The table below lists the formation energy, bulk modulus, volume per atom and Young's modulus of 15 crystals of four elements, all calculated at the PET-MAD-S 1.6+D3(BJ) level with UPET 0.3.1.

```
crystal,formation energy (eV/atom),bulk modulus (GPa),volume per atom (Å³),Young's modulus (GPa)
Zn2CdHgSe4 (R3m),-0.65,55.0,25.5,52.50
Al5SbAs3P (Imm2),-0.52,67.9,23.3,96.28
SrCa2AsN (P4/mmm),-1.27,62.1,22.6,116.92
GaCuTeS (R3m),-0.47,60.2,22.4,72.61
CuBiPCl (P3m1),-0.30,34.0,25.5,41.12
Al6Sb3As2P (Cm),-0.37,61.3,25.3,82.86
Bi6Te3Se4S2 (P-1),-0.37,33.9,30.1,45.71
Y6AlInN8 (C2/m),-1.68,163.8,13.4,248.95
ScGaInN3 (P3m1),-0.83,224.0,10.9,284.29
Sc2Al2GaN5 (C2/m),-1.55,229.0,9.6,412.17
BiSb3Te4Se2 (Pm),-0.25,29.1,31.4,43.10
Ti3Pt3SiGe2 (C222_1),-0.99,169.3,17.0,181.77
Si4GePbN8 (F-43m),-0.60,251.7,9.4,389.57
NbReMo2S8 (Pm),-1.03,54.1,18.0,89.33
ZrSn3Se7S (Cm),-0.72,34.5,25.7,48.04
```

At -0.25 eV/atom, the formation energy of BiSb3Te4Se2 is the highest in the table, whereas that of Y6AlInN8, at -1.68 eV/atom, is the lowest. Taken as a whole, the table shows the Young's modulus decreasing as the formation energy increases, albeit not in every case. Compare Si4GePbN8 with NbReMo2S8: the formation energy is higher for Si4GePbN8 (-0.60 eV/atom, against -1.03 eV/atom), whereas the Young's modulus is higher (389.57 GPa, against 89.33 GPa).